Each row gives one of 7 single layers, with the net spin moment per atom and density of states near the Fermi level calculated with LDA in FLEUR MaX-R8.1. All structures come from an earlier relaxation with PBE+D3(BJ).

| crystal | net moment per atom (μB) | DOS within 0.2 eV of the Fermi level (states/eV per atom) |
|---|---|---|
| VInSe4 | 0.000 | 0.65 |
| VSe2 | 0.000 | 0.86 |
| VTe2 | 0.088 | 0.86 |
| LaCeTeI2 | 0.227 | 1.97 |
| TiCl3 | 0.250 | 0.69 |
| VTeSe | 0.251 | 0.72 |
| CoO2 | 0.294 | 0.84 |

A mean net spin moment per atom of 0.085 μB holds for the 4 crystals that contain vanadium, and one of 0.257 μB for the others. The net spin moment per atom does not follow the density of states near the Fermi level in any clear way here.